## Crystals that contain oxygen: Young's modulus, Debye temperature, Poisson's ratio and volume per atom

In this section we turn to 18 crystals that contain oxygen, whose Young's modulus, Debye temperature, Poisson's ratio and volume per atom were calculated with MACE-MPA-0 using MACE and are set out in the table below.

```json
[
  {"crystal": "Hf2NbVO8", "structure": "C222", "Young's modulus (GPa)": 106.20, "elastic Debye temperature (K)": 345.53, "Poisson's ratio": 0.3799, "volume per atom (Å³)": 13.7},
  {"crystal": "NaLi6BiO6", "structure": "R-3m", "Young's modulus (GPa)": 80.54, "elastic Debye temperature (K)": 412.66, "Poisson's ratio": 0.3453, "volume per atom (Å³)": 11.1},
  {"crystal": "ZrHf2VO8", "structure": "C2/m", "Young's modulus (GPa)": 239.68, "elastic Debye temperature (K)": 504.05, "Poisson's ratio": 0.3344, "volume per atom (Å³)": 10.7},
  {"crystal": "NaLiIr2O4", "structure": "P2/m", "Young's modulus (GPa)": 111.93, "elastic Debye temperature (K)": 323.43, "Poisson's ratio": 0.3316, "volume per atom (Å³)": 10.9},
  {"crystal": "TaNbIn2O8", "structure": "P2", "Young's modulus (GPa)": 167.29, "elastic Debye temperature (K)": 432.38, "Poisson's ratio": 0.3261, "volume per atom (Å³)": 12.6},
  {"crystal": "Cd4B3SbO10", "structure": "Cm", "Young's modulus (GPa)": 82.93, "elastic Debye temperature (K)": 340.16, "Poisson's ratio": 0.3233, "volume per atom (Å³)": 12.8},
  {"crystal": "HfTi2WO8", "structure": "Imm2", "Young's modulus (GPa)": 205.62, "elastic Debye temperature (K)": 492.83, "Poisson's ratio": 0.3153, "volume per atom (Å³)": 11.7},
  {"crystal": "La2CoO4", "structure": "I4/mmm", "Young's modulus (GPa)": 146.66, "elastic Debye temperature (K)": 394.99, "Poisson's ratio": 0.3153, "volume per atom (Å³)": 13.8},
  {"crystal": "ScGa4In3O12", "structure": "C2/m", "Young's modulus (GPa)": 185.13, "elastic Debye temperature (K)": 500.10, "Poisson's ratio": 0.3096, "volume per atom (Å³)": 11.8},
  {"crystal": "Al5BO", "structure": "C2", "Young's modulus (GPa)": 71.56, "elastic Debye temperature (K)": 453.37, "Poisson's ratio": 0.3069, "volume per atom (Å³)": 17.6},
  {"crystal": "NbGaPb2O6", "structure": "P4/mmm", "Young's modulus (GPa)": 191.10, "elastic Debye temperature (K)": 414.68, "Poisson's ratio": 0.3012, "volume per atom (Å³)": 13.2},
  {"crystal": "Sc3InO6", "structure": "Pc", "Young's modulus (GPa)": 201.68, "elastic Debye temperature (K)": 584.43, "Poisson's ratio": 0.2963, "volume per atom (Å³)": 11.9},
  {"crystal": "NbAlO4", "structure": "Cmmm", "Young's modulus (GPa)": 254.64, "elastic Debye temperature (K)": 687.39, "Poisson's ratio": 0.2854, "volume per atom (Å³)": 10.7},
  {"crystal": "InPO4", "structure": "Cmmm", "Young's modulus (GPa)": 261.07, "elastic Debye temperature (K)": 649.42, "Poisson's ratio": 0.2744, "volume per atom (Å³)": 10.3},
  {"crystal": "Ti3GeO8", "structure": "C2/m", "Young's modulus (GPa)": 271.19, "elastic Debye temperature (K)": 732.94, "Poisson's ratio": 0.2719, "volume per atom (Å³)": 10.4},
  {"crystal": "MgHfB2O6", "structure": "R-3", "Young's modulus (GPa)": 194.77, "elastic Debye temperature (K)": 586.83, "Poisson's ratio": 0.2554, "volume per atom (Å³)": 10.1},
  {"crystal": "Sc6Al2O", "structure": "Fm-3m", "Young's modulus (GPa)": 111.32, "elastic Debye temperature (K)": 457.50, "Poisson's ratio": 0.2404, "volume per atom (Å³)": 19.3},
  {"crystal": "CsNiP3O9", "structure": "R3", "Young's modulus (GPa)": 74.02, "elastic Debye temperature (K)": 405.75, "Poisson's ratio": 0.2250, "volume per atom (Å³)": 16.6}
]
```

Among these crystals the volume per atom is largest for Sc6Al2O, at 19.3 Å³, and smallest for MgHfB2O6, at 10.1 Å³. Comparing the volume per atom with the Young's modulus, one finds that a larger volume per atom goes with a lower Young's modulus in most of the table.

A departure from this tendency is seen for NbGaPb2O6 and NaLi6BiO6. Of the two, NbGaPb2O6 has the larger volume per atom, 13.2 Å³ compared with 11.1 Å³, whereas its Young's modulus, 191.10 GPa, is higher than the 80.54 GPa of NaLi6BiO6. TaNbIn2O8 and Cd4B3SbO10 have nearly the same volume per atom, 12.6 Å³ and 12.8 Å³, but their Young's moduli differ clearly, at 167.29 GPa and 82.93 GPa. A mean volume per atom of 15.9 Å³ is found for the 3 crystals that contain aluminium, and of 12.1 Å³ for the rest.